This section reports the distance to the site's neighbours and substitution energy of 10 zirconium-doped crystals. The values were calculated with UPET, using PET-OMAD-S.

```
crystal  crystal structure                                                             defect  mean distance to neighbours (Å)  substitution energy (eV)
TiW2             CdI2 type                                         Zr-doped, cell of 27 atoms                             2.78                     0.719
Ti3WC4                R-3m                                         Zr-doped, cell of 32 atoms                             2.23                     0.476
ScTaC2                R-3m                                         Zr-doped, cell of 28 atoms                             2.28                     0.413
Ti2WSi6               C222                                         Zr-doped, cell of 36 atoms                             2.71                     0.382
Sc6InCd              P-6m2                                         Zr-doped, cell of 24 atoms                             3.14                     0.177
Hf                     hcp                                         Zr-doped, cell of 36 atoms                             3.14                    -0.009
TiTaC2              P4/mmm                                         Zr-doped, cell of 32 atoms                             2.23                    -0.126
NbP                 I4_1md                                         Zr-doped, cell of 36 atoms                             2.58                    -0.379
TaNb2C3               Immm  Zr-doped, +2% biaxial strain in the (001) plane, cell of 30 atoms                             2.28                    -0.808
GeSe2                    –                                  Zr-doped, sheet, cell of 36 atoms                             2.66                    -2.736
```

No clear relation between substitution energy and distance to the site's neighbours is apparent in this table. Averaged over the 4 crystals that contain carbon, the distance to the site's neighbours is 2.25 Å. For the remaining crystals the mean is 2.83 Å.

Energies are given for neutral defects, with the pure elements as reference for the exchanged atoms.